# Values of mean nearest-neighbour distance and Fermi velocity for crystals of space group R3m that contain nitrogen

Here 11 crystals of space group R3m that contain nitrogen are listed with mean nearest-neighbour distance and Fermi velocity. These values were calculated in VASP 6.6.1 with LAK.

| crystal | mean nearest-neighbour distance (Å) | mean Fermi velocity (×10⁵ m/s) |
|---|---|---|
| ZrHfCN | 2.306 | 8.735 |
| ZrNbCN | 2.279 | 6.314 |
| ZrTaCN | 2.247 | 7.338 |
| HfTaCN | 2.242 | 7.701 |
| ZrTiCN | 2.229 | 6.726 |
| ZrMoCN | 2.227 | 4.724 |
| TaNbCN | 2.204 | 7.979 |
| TaWCN | 2.152 | 6.923 |
| TaMoCN | 2.150 | 5.727 |
| TaVCN | 2.126 | 4.589 |
| VWCN | 2.078 | 4.551 |

The table shows a tendency. As the Fermi velocity grows, the mean nearest-neighbour distance mostly grows as well. Compare TaNbCN with ZrNbCN. The Fermi velocity of TaNbCN is higher: 7.979 ×10⁵ m/s against 6.314 ×10⁵ m/s. The mean nearest-neighbour distance of TaNbCN is smaller: 2.204 Å against 2.279 Å. The mean nearest-neighbour distance is largest for ZrHfCN (2.306 Å). It is smallest for VWCN (2.078 Å).